Calculated density, maximum zone-centre phonon frequency without LO shift and lattice parameter a for crystals of space group P3m1 that contain sulfur

The table lists the density, maximum zone-centre phonon frequency without LO shift and lattice parameter a of 12 crystals of space group P3m1 that contain sulfur, all calculated with PBEsol in VASP. The calculations treat all candidates alike, but they do not show whether each can be made, and some of these crystals are purely hypothetical.

| crystal | density (g/cm³) | max. phonon at Γ, no LO shift (cm⁻¹) | a (Å) |
|---|---|---|---|
| KLiS2 | 1.94 | 465.57 | 4.58 |
| Mg4TeS3 | 2.68 | 381.08 | 4.16 |
| Mg3Zn5SeS7 | 3.50 | 415.18 | 3.89 |
| CaZn3SeS3 | 3.80 | 363.50 | 3.94 |
| Zn3BeS4 | 3.85 | 580.59 | 3.69 |
| Zn2Be2SeS3 | 3.86 | 608.74 | 3.65 |
| Zn3CdS4 | 4.41 | 341.85 | 3.85 |
| Mg5Hg3SeS7 | 4.43 | 388.18 | 4.10 |
| Zn3CdTeS3 | 4.87 | 332.60 | 3.99 |
| Zn3HgS4 | 5.27 | 338.07 | 3.86 |
| MgHg2S3 | 5.90 | 340.75 | 4.12 |
| Cd5Hg3SeS7 | 5.97 | 291.61 | 4.16 |

The maximum zone-centre phonon frequency without LO shift ranges from 291.61 cm⁻¹ for Cd5Hg3SeS7 up to 608.74 cm⁻¹ for Zn2Be2SeS3. Crystals with a higher density tend to have a lower maximum zone-centre phonon frequency without LO shift. Zn2Be2SeS3 and Mg4TeS3 provide a counterexample. The density of Zn2Be2SeS3 is higher (3.86 g/cm³ against 2.68 g/cm³), but the maximum zone-centre phonon frequency without LO shift of Zn2Be2SeS3 is higher (608.74 cm⁻¹ against 381.08 cm⁻¹).